Crystals that contain carbon: volume per atom and density of states near the Fermi level

Listed here are volume per atom and density of states near the Fermi level for 15 crystals that contain carbon. They were obtained from calculations with VASP 6.6.1 at the PBEsol level.

```
crystal              volume per atom (Å³)  DOS within 0.2 eV of the Fermi level (states/eV per atom)
Si3GeC4 (R3m)                        10.9                                                       0.10
HfTiC2 (P-6m2)                       11.0                                                       0.13
Zr3HfC4 (P4/mmm)                     12.6                                                       0.15
Ti2Ta2NbC5 (R3m)                     10.6                                                       0.32
Si5Sn2C (P-42m)                      20.0                                                       0.33
Zr4Al2CN (P-3m1)                     16.6                                                       0.38
Ti4CN3 (Pmmm)                         9.4                                                       0.39
Ti4AlSbC2 (P-6m2)                    14.1                                                       0.42
Hf6CN3 (Pm)                          13.8                                                       0.52
Ti4AlCdC2 (P-6m2)                    14.1                                                       0.53
NbMoC2 (Pmm2)                        10.7                                                       0.62
V5CN4 (R-3m)                          8.5                                                       0.78
In2Co3Ni3C2 (P-4m2)                  11.0                                                       0.80
La6ZnGeC2 (P4/mmm)                   26.4                                                       0.97
CeCO (C2/m)                          14.3                                                       1.50
```

At the upper end of the density of states near the Fermi level range is CeCO with 1.50 states/eV per atom. At the lower end is Si3GeC4 with 0.10 states/eV per atom. In these data the density of states near the Fermi level is not a useful indicator of the volume per atom.

Not all of these crystals are known to be obtainable, and calculations of this kind cannot settle this. Some exist only on paper.